**A look at elastic constant C44, elastic constant C11 and entropy at 298 K in crystals with the Heusler structure**

For 10 crystals with the Heusler structure, we calculated the elastic constant C44, elastic constant C11 and entropy at 298 K. The calculations used PBEsol and were carried out in VASP.

```
crystal	C44 (GPa)	C11 (GPa)	entropy at 298 K (J/(K·mol of atoms))
LuPd2Sn	49	155	46.0
MgZnAg2	61	103	40.3
VInFe2	88	336	28.3
NbGaNi2	88	224	37.2
TiFe2Sn	118	362	26.0
YAlAg2	26	115	41.8
LiAl2Ru	107	173	23.2
VAlFe2	143	446	20.7
ZrInAu2	65	157	47.6
YCu2Sn	45	141	40.7
```

The entropy at 298 K is highest for ZrInAu2 (47.6 J/(K·mol of atoms)) and lowest for VAlFe2 (20.7 J/(K·mol of atoms)). Look down the table, and a pattern appears. A higher elastic constant C44 generally goes with a lower entropy at 298 K. ZrInAu2 and YCu2Sn break the pattern. The elastic constant C44 of ZrInAu2, 65 GPa, is higher than the 45 GPa of YCu2Sn. Even so, its entropy at 298 K is higher: 47.6 J/(K·mol of atoms) against 40.7 J/(K·mol of atoms). The mean entropy at 298 K comes to 25.0 J/(K·mol of atoms) for the 3 crystals that contain iron. It comes to 39.5 J/(K·mol of atoms) for all the others.